**Table of crystals of space group R3m with maximum atomic spin moment and volume per atom**

What follows is a table of 9 crystals of space group R3m. The maximum atomic spin moment and volume per atom in it were calculated at the PBEsol level with VASP.

```
crystal,max. spin moment of an atom (μB),volume per atom (Å³)
GdYPt2Sb2,6.8,23.41
MnHgS2,4.3,23.14
KTiPCl,0.8,21.83
MgMnS2,4.3,21.81
CoIr2Ru2,1.3,13.15
Fe2Co2Pt,2.7,12.02
NaLiTa3MnO8,4.0,11.95
V2Ni9W,0.6,11.08
MgAl3GaCuO8,0.6,9.71
```

With a volume per atom of 23.41 Å³ for GdYPt2Sb2 and 23.14 Å³ for MnHgS2, the two are close in that respect, yet the maximum atomic spin moment is quite different (6.8 μB versus 4.3 μB). On the whole, volume per atom and maximum atomic spin moment rise together here. Where the volume per atom is larger, the maximum atomic spin moment is usually larger as well. KTiPCl and NaLiTa3MnO8 go against the trend. The volume per atom is larger for KTiPCl (21.83 Å³ versus 11.95 Å³), but the maximum atomic spin moment of KTiPCl (0.8 μB) is smaller than that of NaLiTa3MnO8 (4.0 μB). The mean maximum atomic spin moment is 4.2 μB for the 3 crystals that contain manganese and 2.1 μB for all the others.